Here we give the minimum direct gaps for 8 crystals of space group Cc. These are calculated values, obtained with PBE0@PBE in GPAW 26.7.0. The atomic positions and cell shapes had already been relaxed with PBEsol, not with the method used for these calculations. The mean atomic mass column needs no calculation, since it is fixed by the formula of each crystal.

```
crystal  minimum direct gap (eV)  mean atomic mass (u)
SiCO4                       9.72                  17.3
Si2CSO                      4.57                  23.2
ZrSi2N4                     3.97                  29.1
SnCO4                       4.98                  32.5
Al2InN3                     3.88                  35.1
BaGa2O4                     5.50                  48.7
Ga3As2N                     1.51                  62.2
In3AsP2                     1.60                  80.2
```

- Ga3As2N and SiCO4 mark the lower and upper limits of the minimum direct gap, with 1.51 eV and 9.72 eV respectively.
- In this set, a larger minimum direct gap generally comes with a lower mean atomic mass, although the relation is not strict.
- The trend has exceptions. BaGa2O4 has a larger minimum direct gap than ZrSi2N4 (5.50 eV against 3.97 eV), yet its mean atomic mass, 48.7 u, is higher than that of ZrSi2N4, 29.1 u.
- If we split the table into crystals that contain oxygen and those that do not, the 4 in the first group have a mean minimum direct gap of 6.19 eV and the rest a mean of 2.74 eV.